Net spin moment per atom and band gap on the k-point mesh for crystals of space group C2/m that contain oxygen

Calculated values (r2SCAN, VASP) of the net spin moment per atom and band gap on the k-point mesh are tabulated for 7 crystals of space group C2/m that contain oxygen. The crystal structures had been relaxed beforehand with PBE+U. Gaps under 0.1 eV are given as zero. The column of mean atomic mass was obtained from the formula alone.

\begin{tabular}{lrrr}
\hline
crystal & net moment per atom (μB) & mean atomic mass (u) & gap on the k-point mesh (eV) \\
\hline
Sr2MnP2O8 & 0.000 & 32.32 & 2.4 \\
V7TlO12 & 0.600 & 37.65 & 0.0 \\
RbK2MnO3 & 0.000 & 38.09 & 0.7 \\
Y5V2O12 & 0.052 & 38.86 & 0.8 \\
Na3Mn2IrO6 & 0.667 & 38.92 & 0.0 \\
KCoW2O8 & 0.000 & 49.48 & 1.0 \\
Sr6FeIr2O12 & 0.381 & 55.14 & 0.0 \\
\hline
\end{tabular}

A larger net spin moment per atom tends to go with a smaller band gap on the k-point mesh, though not in every case. An exception is Y5V2O12: its net spin moment per atom is larger than that of RbK2MnO3 (0.052 μB against 0.000 μB), yet its band gap on the k-point mesh is larger (0.8 eV against 0.7 eV).

It is not shown by these calculations that all of the crystals can be made. Some exist only on paper.